### Table of ionisation energy and band gap for films with (11-20) faces

All values of ionisation energy and band gap in this table come from rev-vdW-DF2 calculations performed with CP2K on 6 films with (11-20) faces. All crystal structures were relaxed beforehand with r2SCAN.

```
crystal             crystal structure   film  ionisation energy (eV)  band gap (eV)
Sc3AlN4(11-20)                   R-3m  7.8 Å                   3.590           0.24
Ge3Sn2Te4Se(11-20)                R3m  8.5 Å                   4.853           0.68
AlBN2(11-20)                      R3m  4.3 Å                   4.997           1.12
Si3Ge2C(11-20)                   P3m1  3.6 Å                   5.013           0.63
In5As4P(11-20)                    R3m  8.6 Å                   5.071           0.86
Ga2In2AsN3(11-20)                 R3m  3.5 Å                   5.593           1.57
```

There is a general tendency for the ionisation energy to be higher where the band gap is larger. This does not hold for Ge3Sn2Te4Se(11-20) compared with Si3Ge2C(11-20). With a larger band gap, 0.68 eV versus 0.63 eV, Ge3Sn2Te4Se(11-20) nonetheless has a lower ionisation energy, 4.853 eV versus 5.013 eV. The lowest ionisation energy is found for Sc3AlN4(11-20) (3.590 eV), the highest ionisation energy for Ga2In2AsN3(11-20) (5.593 eV).